# Computed maximum atomic spin moment and gap between filled and empty levels of point defects in crystals that contain fluorine

The values of maximum atomic spin moment and gap between filled and empty levels shown here for 8 point defects in crystals that contain fluorine come from PBE calculations carried out in SIESTA. For the structures, we used geometries relaxed with r2SCAN.

| crystal | crystal structure | defect | max. spin moment of an atom (μB) | gap between filled and empty levels (eV) |
|---|---|---|---|---|
| LiF | rock salt | Li vacancy, cell of 53 atoms | 0.09 | 0.000 |
| LaLuF6 | P2/m | Hf-doped, cell of 32 atoms | 0.69 | 0.198 |
| CaClF | P6_3/mmc | Sc-doped, cell of 24 atoms | 0.81 | 0.367 |
| BaSr3F8 | Pm-3m | H interstitial, cell of 25 atoms | 0.84 | 3.434 |
| Cs2YAgF6 | Fm-3m | Cd-doped, cell of 40 atoms | 0.48 | 0.000 |
| Cs3AlF6 | Fm-3m | Al vacancy, cell of 39 atoms | 0.40 | 0.110 |
| RbNaF2 | R-3m | F vacancy, cell of 27 atoms | 0.12 | 0.000 |
| Rb2NaYF6 | Fm-3m | Zr-doped, cell of 40 atoms | 0.69 | 0.000 |

A larger gap between filled and empty levels tends to go with a larger maximum atomic spin moment, although not in every case. Comparing the Al vacancy in Cs3AlF6 and Zr-doped Rb2NaYF6 shows an exception. The gap between filled and empty levels is larger for the Al vacancy in Cs3AlF6 (0.110 eV) than for Zr-doped Rb2NaYF6 (0.000 eV). The maximum atomic spin moment, however, is smaller for the Al vacancy in Cs3AlF6 (0.40 μB) than for Zr-doped Rb2NaYF6 (0.69 μB).